### Calculated transverse speed of sound and lattice parameter a of crystals of space group Pm-3m that contain sulfur

Table below has 6 crystals of space group Pm-3m that contain sulfur. Columns: transverse speed of sound and lattice parameter a. All values calculated with PET-MAD-S 1.6+D3(BJ) in UPET.

```
crystal  transverse speed of sound (km/s)  a (Å)
Rb8Se3S                               1.4   7.90
Rb8SeS3                               1.6   7.76
Ca4SeS3                               3.7   5.73
Na8Se3S                               2.6   6.64
Na8SeS3                               3.0   6.51
Ca4Se3S                               3.2   5.85
```

For lattice parameter a, Rb8Se3S is at the top with 7.90 Å and Ca4SeS3 at the bottom with 5.73 Å. Lattice parameter a and transverse speed of sound give opposite rankings here. Every crystal fits.